The table holds 12 point defects in crystals that contain chlorine with their outward shift of the neighbours, maximum shift of a host atom and defect formation energy, all calculated with MACE-MPA-0+D3(BJ) using MACE 0.3.16.

```
crystal    crystal structure                                      defect  mean outward shift of neighbours (Å)  max. shift of a host atom (Å)  defect formation energy (eV)
CsK3Cl4                Pm-3m  Cl vacancy (next to 6 K), cell of 31 atoms                                   0.1                           0.14                         4.391
Na2CdCl4                Pbam                Na vacancy, cell of 27 atoms                                   0.1                           0.28                         3.997
Na3BrCl2              I4/mmm                Cl vacancy, cell of 29 atoms                                   0.2                           0.18                         3.991
ZrNCl                   R-3m                 N vacancy, cell of 23 atoms                                   0.0                           0.10                         3.700
HfNCl                   Pmmn                Cl vacancy, cell of 23 atoms                                   0.1                           0.15                         3.545
ZrI2Cl2                 P2/c                Cl vacancy, cell of 29 atoms                                   0.3                           0.35                         3.302
ScAlCl6                   R3  Cl vacancy (site 2 of 2), cell of 31 atoms                                   0.4                           0.38                         2.888
BiCl                    C2/m  Cl vacancy (site 2 of 2), cell of 23 atoms                                  -0.1                           0.28                         2.447
Ta2Br5Cl3                 Cm  Br vacancy (site 2 of 3), cell of 29 atoms                                   0.4                           0.45                         2.442
TiGaCl6                    –  Cl-on-Ga antisite, sheet, cell of 32 atoms                                   0.5                           0.55                         2.377
AgCl               rock salt                Cl vacancy, cell of 31 atoms                                  -0.7                           0.69                         0.909
LiCl               rock salt                Cl vacancy, cell of 31 atoms                                   0.2                           0.19                        -0.710
```

The defect formation energy and the maximum shift of a host atom tend to move in opposite directions in this table, although a few rows break the pattern. The Cl vacancy in ScAlCl6 and the Cl vacancy in LiCl do not fit the trend: defect formation energy 2.888 eV against -0.710 eV, yet maximum shift of a host atom 0.38 Å against 0.19 Å, so the maximum shift of a host atom of the Cl vacancy in ScAlCl6 is larger. The Na vacancy in Na2CdCl4 and the Cl vacancy in HfNCl also go against the trend. The Na vacancy in Na2CdCl4 has the higher defect formation energy of the two (3.997 eV against 3.545 eV), but its maximum shift of a host atom is larger than that of the Cl vacancy in HfNCl (0.28 Å against 0.15 Å). Of all rows, the Cl vacancy in CsK3Cl4 shows the highest defect formation energy, at 4.391 eV. The lowest defect formation energy belongs to the Cl vacancy in LiCl, at -0.710 eV.

All defects are neutral, and the energies are for atoms exchanged with the pure elements.